The table lists effective electron mass and formation energy for 9 crystals of 5 elements, calculated with PBEsol in GPAW 26.7.0. Mean atomic masses are derived from the formulas, not from the calculations.

```
crystal        structure  electron mass (mₑ)  formation energy (eV/atom)  mean atomic mass (u)
Zr2Si2GeSnN8          Pm                0.37                       -0.75                  38.7
ZrSi2GeSn2N8          Pm                0.29                       -0.50                  40.7
ZrHfSiPbO8         I-4m2                0.68                       -2.55                  52.7
CaAlPbBiO6         F-43m                0.22                       -1.83                  57.9
Cs2SnPbBrCl5        I4mm                0.23                       -1.51                  84.9
Cs2SnPbBr2Cl4     I4/mmm                0.14                       -1.48                  89.3
MgCd4Hg3Se4S4       P3m1                0.05                       -0.54                  95.0
Cs2GeSnI4Br2        Pmmm                0.22                       -1.11                 112.5
Tl2SnPbIBr5         Pmmm                0.11                       -0.79                 126.1
```

A larger effective electron mass mostly goes with a lower mean atomic mass in this table. Compared with Cs2SnPbBr2Cl4, Cs2GeSnI4Br2 has a larger effective electron mass (0.22 mₑ against 0.14 mₑ) but a higher mean atomic mass (112.5 u against 89.3 u), contrary to the tendency. The mean effective electron mass is 0.45 mₑ among the 3 crystals that contain zirconium and 0.16 mₑ among the rest.